# Point defects in crystals that contain oxygen: gap between filled and empty levels and outward shift of the neighbours

For 9 point defects in crystals that contain oxygen, the table gives the gap between filled and empty levels and outward shift of the neighbours as calculated in Quantum ESPRESSO 7.5 at the rev-vdW-DF2 level.

| crystal | crystal structure | defect | gap between filled and empty levels (eV) | mean outward shift of neighbours (Å) |
|---|---|---|---|---|
| CdH2O2 | P-3m1 | O vacancy, cell of 29 atoms | 2.320 | -1.195 |
| SiGeO4 | P-4m2 | O vacancy (next to 2 Ge), cell of 23 atoms | 1.470 | -0.161 |
| PbO | P4/nmm | O vacancy, −1.5% biaxial strain in the (001) plane, cell of 31 atoms | 0.177 | -0.069 |
| AlHO2 | Cmc2_1 | O vacancy (4-fold site), cell of 31 atoms | 3.334 | -0.030 |
| WMoO6 | Amm2 | W-on-Mo antisite, cell of 32 atoms | 0.316 | 0.021 |
| MgPbO2 | P4mm | Mg vacancy (site 1 of 3), cell of 23 atoms | 0.019 | 0.031 |
| WO2 | P6_3/mmc | W vacancy, cell of 23 atoms | 0.000 | 0.074 |
| Sr2Pb2SO3 | Fmm2 | O vacancy (site 1 of 2), cell of 31 atoms | 0.069 | 0.086 |
| WMoO4 | P-6m2 | W vacancy, +2% biaxial strain in the (0001) plane, cell of 23 atoms | 0.000 | 0.103 |

The 3 crystals that contain lead have a mean gap between filled and empty levels of 0.088 eV, the others a mean of 1.240 eV. Compared pair by pair, the crystal whose gap between filled and empty levels is larger usually has the smaller outward shift of the neighbours. The O vacancy in AlHO2 and the O vacancy in SiGeO4 go against this tendency. The O vacancy in AlHO2 has the larger gap between filled and empty levels (3.334 eV against 1.470 eV), yet its outward shift of the neighbours is larger: -0.030 Å against -0.161 Å.